For 9 crystals with the cubic perovskite structure, the refractive index at 589 nm, refractive index at 193 nm, extinction coefficient at 589 nm and density were obtained from PBEsol calculations carried out in GPAW 26.7.0, and the results are compiled below.

```
crystal  refractive index at 589 nm  refractive index at 193 nm  extinction coefficient at 589 nm  density (g/cm³)
HfGeO3                        3.363                       1.290                               0.3             7.36
KCdF3                         1.548                       1.689                               0.0             4.12
LaAlO3                        2.265                       2.554                               0.0             6.57
NaCdF3                        1.500                       1.482                               0.0             3.88
PbTiO3                        3.286                       2.324                               0.0             8.33
SrSiO3                        2.036                       2.371                               0.0             5.52
SrVO3                         1.827                       1.959                               0.1             5.54
CaTiO3                        2.689                       2.156                               0.0             3.96
LaInO3                        2.532                       2.148                               0.0             7.17
```

As a general tendency, crystals whose density is higher also have a higher refractive index at 589 nm. An exception is provided by SrVO3 and CaTiO3: SrVO3 has the higher density (5.54 g/cm³ against 3.96 g/cm³), yet its refractive index at 589 nm is lower (1.827 against 2.689). Among the crystals listed, PbTiO3 exhibits the highest density, at 8.33 g/cm³, while NaCdF3 exhibits the lowest, at 3.88 g/cm³.